## Crystals that contain lithium: net spin moment per atom, shear modulus and band gap

The table lists the net spin moment per atom, shear modulus and band gap of 6 crystals that contain lithium, calculated with PBEsol in the unnamed plane-wave code.

| crystal | structure | net moment per atom (μB) | shear modulus (GPa) | band gap (eV) |
|---|---|---|---|---|
| NaLiCr2F8 | Immm | 0.50 | 25 | 1.369 |
| LiCr3O8 | Pnnm | 0.25 | 43 | 0.410 |
| LiTiCo6C2 | P4/mmm | 0.11 | 108 | 0.000 |
| Li2VAlO4 | Pmmn | 0.25 | 53 | 0.000 |
| Li2MnO2 | Immm | 0.60 | 57 | 0.000 |
| LiTi2 | P6_3/mmc | 0.39 | 28 | 0.000 |

Among these crystals, the shear modulus is highest for LiTiCo6C2 (108 GPa) and lowest for NaLiCr2F8 (25 GPa). Crystals with a higher shear modulus mostly have a smaller band gap. The tendency does not hold for LiCr3O8 and LiTi2. Although the shear modulus of LiCr3O8 is higher (43 GPa against 28 GPa), its band gap is larger (0.410 eV against 0.000 eV).